For 15 crystals that contain arsenic, the minimum direct gaps come from calculations with PBE in SIESTA. The table collects them. All structures come from an earlier relaxation with PBEsol. Unlike the other columns, the mean atomic mass was not calculated. It is taken from the formula. Whether every crystal in this list can be made is not shown by these calculations. Some are known only on paper.

```
crystal,minimum direct gap (eV),mean atomic mass (u)
ZnSiAs2 (I-42d),1.3,60.8
AlGaInAs3 (P3m1),0.3,72.7
Ca4SbAsO (I4mm),1.3,53.3
CdAs2O6 (P-31m),2.4,39.8
RuAs2 (Pnnm),0.8,83.6
Al2InSb2As (Imm2),0.9,81.2
AlGa6SbAs6 (Cm),0.4,72.6
AlGa2SbAs2 (Imm2),0.6,73.0
CoAs2 (P2_1/c),0.3,69.6
AlGa4As4P (Cm),1.2,63.7
In3AsO6 (R3),2.2,51.5
LiBeAs (P4/nmm),1.4,30.3
AlGaIn2As3P (Cm),0.7,72.8
Al4GaAs5 (Imm2),1.6,55.2
AlGaAsP (Pmc2_1),1.4,50.7
```

The minimum direct gap and the mean atomic mass tend to move in opposite directions. A larger minimum direct gap usually comes with a lower mean atomic mass. Compare Al2InSb2As with CoAs2. The minimum direct gap is 0.9 eV for Al2InSb2As and 0.3 eV for CoAs2. The mean atomic mass is 81.2 u for Al2InSb2As and 69.6 u for CoAs2, so it is higher for the crystal with the larger minimum direct gap. Likewise, RuAs2 and AlGaInAs3 run against the tendency. For RuAs2, the minimum direct gap is 0.8 eV and the mean atomic mass is 83.6 u. For AlGaInAs3, the values are 0.3 eV and 72.7 u. So RuAs2 has the larger minimum direct gap but the higher mean atomic mass. The 3 crystals that contain oxygen have a mean minimum direct gap of 2.0 eV. The others have a mean of 0.9 eV.